I calculated the density and volume per atom of 11 crystals that contain oxygen with PET-OMat-S, using UPET, and the table lists the results. The column of mean atomic mass needs no calculation, since the formula fixes it.

```
crystal             density (g/cm³)  volume per atom (Å³)  mean atomic mass (u)
HfO2 (Pnma)                  11.646                10.005                    70
Li4MgZnSiGeO8 (Pm)            3.325                10.804                    22
ZnWO4 (P2/c)                  7.497                11.563                    52
Ti2TaVO8 (Immm)               5.676                11.109                    38
K3Ca2SbO6 (Fddd)              3.720                15.443                    35
CoHO2 (Cmcm)                  4.970                 7.679                    23
BaSrMgTeO6 (F-43m)            5.836                13.454                    47
Ta2CoO6 (P4_2/mnm)            8.086                11.792                    57
ZrCrO3 (Pnma)                 5.103                12.445                    38
TiSi3O8 (R3m)                 1.893                19.013                    22
ZnCd3O4 (P-43m)               6.147                15.758                    58
```

No crystal here exceeds the density of HfO2, which is 11.646 g/cm³, and none falls below that of TiSi3O8, which is 1.893 g/cm³. Where one crystal has a higher mean atomic mass than another, its density is usually higher too. K3Ca2SbO6 has a higher mean atomic mass than CoHO2 (35 u against 23 u), yet its density is lower: 3.720 g/cm³ against 4.970 g/cm³. The lower density of K3Ca2SbO6 comes from its larger volume per atom, 15.443 Å³ compared with 7.679 Å³ for CoHO2, which outweighs the heavier atoms.